For 12 point defects in crystals that contain sulfur, change in volume per atom, substitution energy and distance to the site's neighbours were computed at the PET-OMat-S+D3(BJ) level using UPET 0.3.1 and are summarized in the table.

| crystal | crystal structure | defect | change in volume (%) | substitution energy (eV) | mean distance to neighbours (Å) |
|---|---|---|---|---|---|
| GaInCu2S4 | I-4 | Pb-doped, cell of 32 atoms | 4.782 | 1.526 | 2.761 |
| K3NaS2O8 | P-3m1 | Cs-doped, cell of 42 atoms | 3.366 | 0.540 | 2.788 |
| WMo3Se3S5 | Cm | Sb-doped, cell of 24 atoms | 3.306 | 4.964 | 2.645 |
| GaCuTeS | I2_12_12_1 | Cl-doped, cell of 32 atoms | 2.505 | 0.635 | 2.753 |
| Ga2S3 | Cc | Sb-doped, cell of 40 atoms | 2.077 | 2.488 | 2.600 |
| Hf2TiSe3S3 | P3m1 | I-doped, cell of 36 atoms | 1.781 | −0.273 | 2.847 |
| Ga2SeS | P-6m2 | Hg-doped, cell of 32 atoms | 0.645 | 1.512 | 2.626 |
| In4Te2SeS | P3m1 | P-doped, cell of 32 atoms | −0.289 | 1.428 | 2.574 |
| AlGaCu2S4 | I-4 | Si-doped, cell of 32 atoms | −0.643 | 2.137 | 2.172 |
| TiSnSeS3 | P3m1 | As-doped, cell of 24 atoms | −1.217 | 1.704 | 2.598 |
| ZrHfTiS6 | P3m1 | N-doped, cell of 36 atoms | −1.221 | 1.501 | 2.071 |
| Y2MgS4 | spinel | Ti-doped, cell of 28 atoms | −2.803 | 2.446 | 2.519 |

A larger distance to the site's neighbours is mostly accompanied by a larger change in volume per atom. Compared with Sb-doped WMo3Se3S5, I-doped Hf2TiSe3S3 has a larger distance to the site's neighbours (2.847 Å against 2.645 Å), while its change in volume per atom is smaller (1.781 % against 3.306 %). For Sb-doped Ga2S3 and As-doped TiSnSeS3, distance to the site's neighbours agrees closely (2.600 Å against 2.598 Å), but change in volume per atom does not (2.077 % against −1.217 %). The change in volume per atom ranges from −2.803 % for Ti-doped Y2MgS4 to 4.782 % for Pb-doped GaInCu2S4.

The defects considered carry no charge, and the elemental phases serve as the source and sink of exchanged atoms.